**Computed maximum lasting d-shell moment, quasiparticle mass enhancement and maximum instantaneous d-shell moment of crystals that contain niobium**

For 11 crystals that contain niobium, the maximum lasting d-shell moment, quasiparticle mass enhancement and maximum instantaneous d-shell moment were calculated with PBEsol+DMFT using w2dynamics 1.1.5 on the bands of Quantum ESPRESSO 7.5, and the results are collected in the table. The calculations started from crystal structures that had been relaxed with r2SCAN. The DMFT results are for the paramagnetic state at 600 K.

```json
[
  {"crystal": "NbMoB4 (P6/mmm)", "max. lasting moment of a d shell (μB)": 0.142, "mass enhancement": 1.093, "max. instantaneous moment of a d shell (μB)": 1.7},
  {"crystal": "TaNbN2 (Pmm2)", "max. lasting moment of a d shell (μB)": 0.052, "mass enhancement": 1.040, "max. instantaneous moment of a d shell (μB)": 1.6},
  {"crystal": "NbVNi4 (Pmmn)", "max. lasting moment of a d shell (μB)": 0.297, "mass enhancement": 1.382, "max. instantaneous moment of a d shell (μB)": 1.9},
  {"crystal": "TaNbW2 (Heusler)", "max. lasting moment of a d shell (μB)": 0.000, "mass enhancement": 1.016, "max. instantaneous moment of a d shell (μB)": 1.7},
  {"crystal": "NbMoAs4 (P2/c)", "max. lasting moment of a d shell (μB)": 0.120, "mass enhancement": 1.101, "max. instantaneous moment of a d shell (μB)": 1.8},
  {"crystal": "Ti2Nb4C3 (P-3m1)", "max. lasting moment of a d shell (μB)": 0.110, "mass enhancement": 1.093, "max. instantaneous moment of a d shell (μB)": 1.7},
  {"crystal": "TiNbCo4 (P4_122)", "max. lasting moment of a d shell (μB)": 0.299, "mass enhancement": 1.457, "max. instantaneous moment of a d shell (μB)": 1.8},
  {"crystal": "TaNbWC3 (P3m1)", "max. lasting moment of a d shell (μB)": 0.000, "mass enhancement": 1.022, "max. instantaneous moment of a d shell (μB)": 1.7},
  {"crystal": "Nb3Al (Pm-3n)", "max. lasting moment of a d shell (μB)": 0.194, "mass enhancement": 1.140, "max. instantaneous moment of a d shell (μB)": 1.7},
  {"crystal": "Nb3Au (Cmmm)", "max. lasting moment of a d shell (μB)": 0.090, "mass enhancement": 1.102, "max. instantaneous moment of a d shell (μB)": 1.7},
  {"crystal": "Ta4NbC4 (I4/m)", "max. lasting moment of a d shell (μB)": 0.134, "mass enhancement": 1.037, "max. instantaneous moment of a d shell (μB)": 1.7}
]
```

A mean maximum lasting d-shell moment of 0.046 μB was found for the 4 crystals that contain tantalum, and one of 0.179 μB for all others. On the whole, the quasiparticle mass enhancement was larger where the maximum lasting d-shell moment was larger, although the tendency was not strict. The tendency did not hold for Ta4NbC4 and Nb3Au. Although the maximum lasting d-shell moment of Ta4NbC4 was larger (0.134 μB, compared with 0.090 μB), its quasiparticle mass enhancement came out smaller (1.037, compared with 1.102).